# Calculated formation energy and minimum direct gap for crystals of three elements

For this table we calculated the formation energy and minimum direct gap of 15 crystals of three elements, using PBEsol as implemented in GPAW. The mean atomic mass is not a calculated result. It follows directly from the formula.

| crystal | structure | formation energy (eV/atom) | minimum direct gap (eV) | mean atomic mass (u) |
|---|---|---|---|---|
| AgBiS2 | R3m | -0.1237 | 1.496 | 95.2 |
| Ag3BiO3 | R3c | -0.4101 | 1.651 | 82.9 |
| NaCuTe | P4/nmm | -0.4632 | 0.653 | 71.4 |
| Pb3TeSe2 | P2_1/m | -0.4700 | 0.300 | 151.2 |
| ZnAg6Cl8 | Fm-3m | -0.5658 | 0.960 | 66.4 |
| CsLiSe | P4/nmm | -1.2071 | 2.408 | 72.9 |
| Mg3ZnS4 | P-43m | -1.2630 | 2.857 | 33.3 |
| Sc5In2N7 | C2/m | -1.4061 | 0.827 | 39.5 |
| MgZn2O3 | I-4m2 | -1.8498 | 1.378 | 33.8 |
| Cs3MgBr5 | I4/mcm | -1.8509 | 3.868 | 91.4 |
| Li6MgCl8 | Fm-3m | -1.8995 | 6.005 | 23.3 |
| K2SnF4 | I4/mmm | -2.4489 | 2.211 | 39.0 |
| Mg3NF3 | Pm-3m | -2.5792 | 3.739 | 20.6 |
| CaSiO3 | cubic perovskite | -2.9121 | 4.818 | 23.2 |
| LuTaO4 | Cmmm | -3.1673 | 2.679 | 70.0 |

On the whole, minimum direct gap and formation energy move in opposite directions here: a larger minimum direct gap usually comes with a lower formation energy. One exception is Ag3BiO3. Its minimum direct gap is larger than that of Sc5In2N7 (1.651 eV against 0.827 eV), yet its formation energy is higher (-0.4101 eV/atom against -1.4061 eV/atom). Of the crystals in the table, 5 contain magnesium. Their mean minimum direct gap is 3.569 eV, while the rest average 1.800 eV.